Below are minimum direct gaps of 9 crystals that contain tantalum. None of the values is measured. They were computed in VASP 6.6.1 with PBE0. All crystal structures come from an earlier relaxation with PBEsol. Mean atomic mass comes from the chemical formula, not from the calculations.

| crystal | mean atomic mass (u) | minimum direct gap (eV) |
|---|---|---|
| TaGaCd2P4 (Pmm2) | 74.9 | 1.716 |
| TaCu3Se4 (P-43m) | 85.9 | 3.656 |
| Ba2TaBiO6 (Pmm2) | 76.1 | 3.988 |
| ScTaPb2O6 (Fm-3m) | 73.6 | 4.848 |
| ScTaO4 (P-4m2) | 48.3 | 5.169 |
| ScTaO4 (I-4m2) | 48.3 | 5.226 |
| La2TaNbO8 (P2) | 56.6 | 6.040 |
| Sr2LaTaO6 (R-3) | 59.1 | 6.206 |
| ScTa2AlO8 (P2) | 46.8 | 6.225 |

The minimum direct gap and the mean atomic mass tend to move in opposite directions. Crystals with a larger minimum direct gap mostly have a lower mean atomic mass. Sr2LaTaO6 goes against this trend. Its minimum direct gap is larger than that of ScTaO4 (P-4m2), 6.206 eV against 5.169 eV. Yet its mean atomic mass is higher, 59.1 u against 48.3 u. At the top of the minimum direct gap range is ScTa2AlO8, with 6.225 eV. At the bottom is TaGaCd2P4, with 1.716 eV.